**Worked example on crystals of space group P3m1: minimum direct gaps**

For this exercise, the minimum direct gaps of 12 crystals of space group P3m1 were calculated with HSE06, using PySCF 2.15.1, and collected in the table below. We took the crystal structures as previously relaxed with PBEsol. Unlike the other columns, the mean atomic mass was not calculated but taken from the chemical formula.

```json
[
  {"crystal": "Al3InN4", "mean atomic mass (u)": 31.47, "minimum direct gap (eV)": 2.55},
  {"crystal": "Al2InN3", "mean atomic mass (u)": 35.13, "minimum direct gap (eV)": 2.33},
  {"crystal": "ScGaP2", "mean atomic mass (u)": 44.16, "minimum direct gap (eV)": 2.27},
  {"crystal": "LiInS2", "mean atomic mass (u)": 46.47, "minimum direct gap (eV)": 1.55},
  {"crystal": "CdZnS2", "mean atomic mass (u)": 60.48, "minimum direct gap (eV)": 2.31},
  {"crystal": "LiInSe2", "mean atomic mass (u)": 69.93, "minimum direct gap (eV)": 0.91},
  {"crystal": "BaTiSe3", "mean atomic mass (u)": 84.42, "minimum direct gap (eV)": 1.27},
  {"crystal": "Cd4TeSeS2", "mean atomic mass (u)": 90.04, "minimum direct gap (eV)": 0.53},
  {"crystal": "LiInTe2", "mean atomic mass (u)": 94.24, "minimum direct gap (eV)": 0.53},
  {"crystal": "Cd2TeS", "mean atomic mass (u)": 96.12, "minimum direct gap (eV)": 0.68},
  {"crystal": "ZnCdTe2", "mean atomic mass (u)": 108.25, "minimum direct gap (eV)": 1.46},
  {"crystal": "Pb3TeSeS", "mean atomic mass (u)": 143.37, "minimum direct gap (eV)": 0.88}
]
```

As a rule, though not without exceptions, the crystals with the larger minimum direct gap were those with the lower mean atomic mass. One exception was ZnCdTe2. Its minimum direct gap of 1.46 eV was larger than the 0.53 eV of Cd4TeSeS2, but its mean atomic mass of 108.25 u was higher than the 90.04 u of Cd4TeSeS2. Averaged over the 5 crystals that contain tellurium, the minimum direct gap was 0.82 eV. The remaining crystals averaged 1.88 eV.